Data on transverse speed of sound and elastic constant C11 for crystals that contain gold

Calculations with PET-OMat-S in UPET gave the transverse speed of sound and elastic constant C11 shown here for 18 crystals that contain gold. Unlike the other quantities, the mean atomic mass requires no calculation beyond the formula.

| crystal | mean atomic mass (u) | transverse speed of sound (km/s) | C11 (GPa) |
|---|---|---|---|
| AgAu7 (Fm-3m) | 186 | 0.773 | 134.2 |
| Au7Mo (Fm-3m) | 184 | 0.941 | 143.9 |
| CrAu7 (Fm-3m) | 179 | 1.076 | 100.1 |
| VAu7 (Fm-3m) | 179 | 0.986 | 144.4 |
| InAu (P4/mmm) | 156 | 0.559 | 72.0 |
| PrCdAu (P6_3/mmc) | 150 | 1.401 | 114.0 |
| InCuAuBi (P3m1) | 146 | 1.298 | 88.5 |
| InCuAu2 (I4/mmm) | 143 | 0.958 | 115.6 |
| Zr2FeAu3 (R-3m) | 138 | 1.727 | 176.3 |
| InAuSn2 (P-3m1) | 137 | 0.919 | 44.1 |
| In2AuPd2 (P3m1) | 128 | 1.429 | 121.7 |
| Ag2AuPdSn2 (P4/nmm) | 126 | 1.181 | 99.7 |
| NiAuSnSb (P3m1) | 124 | 1.802 | 129.7 |
| ZrInFeAu (P4mm) | 115 | 1.789 | 132.3 |
| Ga2Au (antifluorite) | 112 | 1.397 | 95.5 |
| In2Ni2Au (P3m1) | 109 | 1.775 | 146.2 |
| In2Ni3Au (P6/mmm) | 100 | 1.933 | 165.0 |
| MnZn2Au (P4/mmm) | 96 | 1.882 | 147.1 |

The highest transverse speed of sound in the table belongs to In2Ni3Au (1.933 km/s), the lowest transverse speed of sound to InAu (0.559 km/s). A higher mean atomic mass mostly goes with a lower transverse speed of sound in this set.

An exception is CrAu7: its mean atomic mass is higher than that of InAuSn2 (179 u against 137 u), but its transverse speed of sound is higher (1.076 km/s against 0.919 km/s). A further exception is Au7Mo: its mean atomic mass is higher than that of InAu (184 u against 156 u), yet its transverse speed of sound is higher (0.941 km/s against 0.559 km/s). For Ag2AuPdSn2 and NiAuSnSb, the mean atomic mass is 126 u and 124 u respectively, nearly the same, whereas the transverse speed of sound is 1.181 km/s and 1.802 km/s.